**Calculated lattice parameter c and band gap of crystals of space group R3 that contain chlorine**

In the table, 12 crystals of space group R3 that contain chlorine are given with their lattice parameter c and band gap, which were obtained from rev-vdW-DF2 calculations in VASP.

| crystal | c (Å) | band gap (eV) |
|---|---|---|
| TiNiCl6 | 17.0967 | 1.153 |
| MnSiCl6 | 16.9765 | 1.601 |
| ScFeCl6 | 17.3295 | 0.583 |
| VCrCl6 | 17.0583 | 0.000 |
| LiAuWCl6 | 17.1009 | 0.000 |
| MnPbCl6 | 15.9559 | 1.179 |
| CoSnCl6 | 17.3401 | 0.000 |
| MnSnCl6 | 17.5117 | 1.099 |
| MnGeCl6 | 17.1879 | 0.751 |
| CuAuReCl6 | 17.3524 | 0.218 |
| CrNiCl6 | 16.8862 | 0.000 |
| CrRuCl6 | 16.9695 | 0.000 |

When one element is replaced by the next one down its group, the band gap does not change in one direction throughout: MnSiCl6 1.601 eV, MnGeCl6 0.751 eV, MnSnCl6 1.099 eV, MnPbCl6 1.179 eV. Between band gap and lattice parameter c, no clear connection can be made out for these crystals. Averaged over the 4 crystals that contain manganese, the band gap is 1.157 eV. For the remaining crystals, the average is 0.244 eV.